Calculated values of band gap and mean nearest-neighbour distance across sheets that contain iodine

The table below collects the band gap and mean nearest-neighbour distance for 14 sheets that contain iodine. Every value comes from an r2SCAN+D3(BJ) calculation carried out in GPAW.

| crystal | form | band gap (eV) | mean nearest-neighbour distance (Å) |
|---|---|---|---|
| CdI2 | 2 layers | 2.81 | 3.0010 |
| HgI2 | single layer | 2.30 | 2.8385 |
| GeI2 | single layer | 2.44 | 3.0058 |
| SbI3 | single layer | 2.46 | 3.0362 |
| Tl2Pt4Bi3I3 | single layer | 1.44 | 2.7557 |
| PbI2 | parallel, I over Pb | 2.85 | 3.2426 |
| Ag2IBr | turned 180°, I over Ag | 1.68 | 2.7811 |
| CuI | parallel, I over I | 2.32 | 2.5949 |
| CaI2 | single layer | 4.36 | 3.1411 |
| MoPI | 3 layers | 0.00 | 2.5610 |
| LiAuI4 | 2 layers | 0.85 | 2.7221 |
| SnPbI6 | single layer | 1.10 | 2.9338 |
| MgI2 | single layer | 4.32 | 2.9276 |
| BiTeI | single layer | 1.86 | 3.1166 |

Among the crystals listed, the largest band gap belongs to CaI2 (4.36 eV) and the smallest band gap to MoPI (0.00 eV). Looking at the mean nearest-neighbour distance and the band gap side by side, the two tend to increase together: a larger mean nearest-neighbour distance mostly comes with a larger band gap. One departure from this trend is SnPbI6: its mean nearest-neighbour distance of 2.9338 Å is larger than that of CuI (2.5949 Å), yet its band gap, 1.10 eV, is smaller than the 2.32 eV of CuI. A close match in mean nearest-neighbour distance does not imply a close match in band gap, as the comparison of CaI2 and BiTeI shows: their mean nearest-neighbour distances are 3.1411 Å and 3.1166 Å, their band gaps 4.36 eV and 1.86 eV.